Here I report calculated Young's modulus and mean nearest-neighbour distance for 15 crystals of space group Cm. All values come from MACE-MPA-0 calculations carried out in MACE.

| crystal | Young's modulus (GPa) | mean nearest-neighbour distance (Å) |
|---|---|---|
| Hf2Ta3CrC6 | 471.6 | 2.1874 |
| V3MnAl2B4 | 361.4 | 2.0429 |
| VMn3Al2B4 | 351.2 | 2.0130 |
| Zr2Hf3TiN6 | 343.8 | 2.2233 |
| Ta3Nb2P5 | 280.0 | 2.5071 |
| Ta3Nb2VN3 | 272.1 | 2.1136 |
| ScNb2AlO8 | 156.2 | 1.9191 |
| In2SiGeO7 | 137.2 | 1.7740 |
| NiPd6PtSi4Ge4 | 135.2 | 2.4450 |
| Sc2AlGa3P3N3 | 93.0 | 2.0658 |
| MgZn2CuO4 | 90.3 | 1.9795 |
| La2SiGeO7 | 85.0 | 1.8246 |
| GaIn5SbAs5 | 57.5 | 2.6394 |
| AlGa2SbN2 | 53.0 | 2.0393 |
| SiPb2C | 31.5 | 2.2366 |

I find no clear relation between the mean nearest-neighbour distance and the Young's modulus in this set. Of all entries, GaIn5SbAs5 has the largest mean nearest-neighbour distance (2.6394 Å) and In2SiGeO7 the smallest (1.7740 Å). V3MnAl2B4 and AlGa2SbN2 have nearly the same mean nearest-neighbour distance (2.0429 Å and 2.0393 Å) but clearly different Young's moduli (361.4 GPa and 53.0 GPa).

Some of these crystals exist only on paper, and calculations like mine do not show whether all of them can be made.